The table below lists the volume per atom, formation energy, density and density of states near the Fermi level of 13 crystals of three elements, all calculated with PBEsol in VASP.

\begin{tabular}{lrrrrr}
\hline
crystal & structure & volume per atom (Å³) & formation energy (eV/atom) & density (g/cm³) & DOS within 0.2 eV of the Fermi level (states/eV per atom) \\
\hline
ScVN2 & R-3m & 9.6 & -1.662 & 5.4 & 0.454 \\
Hf4NbC5 & I4/mmm & 11.9 & -0.961 & 12.1 & 0.210 \\
Zr4C3N & R-3m & 12.5 & -1.222 & 6.9 & 0.168 \\
NbCoCu & Imma & 12.7 & -0.009 & 9.4 & 1.286 \\
Al2CoCu3 & R-3m & 14.3 & 0.213 & 5.9 & 0.777 \\
NiCuSn & I4/mmm & 14.4 & -0.152 & 9.2 & 0.416 \\
Al6CuRh & P-6m2 & 15.2 & -0.284 & 4.5 & 0.348 \\
InNi2Au2 & P3m1 & 15.4 & 0.182 & 13.5 & 0.987 \\
TaNbMo2 & C2/m & 16.3 & -0.094 & 11.8 & 0.652 \\
Li2ScTa & Pmm2 & 18.6 & 0.389 & 5.4 & 0.770 \\
Cd3Pt3Sn2 & Pm & 19.2 & -0.288 & 12.5 & 0.331 \\
In2AuSb2 & P2/c & 24.4 & -0.058 & 9.1 & 0.378 \\
SrAg2Sn2 & I4/mmm & 24.9 & -0.398 & 7.2 & 0.326 \\
\hline
\end{tabular}

The density of states near the Fermi level is highest for NbCoCu, at 1.286 states/eV per atom, and lowest for Zr4C3N, at 0.168 states/eV per atom. As a rule of thumb, a higher formation energy goes with a higher density of states near the Fermi level in this table, with some exceptions. Cd3Pt3Sn2 and ScVN2 go against the tendency. Although the formation energy of Cd3Pt3Sn2 is higher (-0.288 eV/atom versus -1.662 eV/atom), its density of states near the Fermi level is lower than that of ScVN2 (0.331 states/eV per atom versus 0.454 states/eV per atom).